**Computed minimum direct gaps across crystals that contain cadmium**

This brief covers 7 crystals that contain cadmium. Their minimum direct gaps were calculated with AM05, run in SIESTA. Before the calculations, the structures were relaxed using PBE. The mean atomic mass is not a calculated result but follows from the formula.

```
crystal     structure  minimum direct gap (eV)  mean atomic mass (u)
Cd2SeS         P6_3mc                    0.740                    84
ZnCd2Te3         P3m1                    0.658                   112
In2CdO4        spinel                    0.937                    58
CdP              Pbca                    0.698                    72
ZnCdSn2O6          R3                    1.105                    51
Mg4CdSe5          R3m                    1.745                    60
BeCd2HgTe4         Pm                    0.674                   118
```

Values of minimum direct gap range from 0.658 eV for ZnCd2Te3 to 1.745 eV for Mg4CdSe5. On the whole, the mean atomic mass falls as the minimum direct gap rises. Compare Cd2SeS with CdP: the minimum direct gap is 0.740 eV against 0.698 eV, so larger for Cd2SeS, while the mean atomic mass of Cd2SeS is higher, 84 u against 72 u.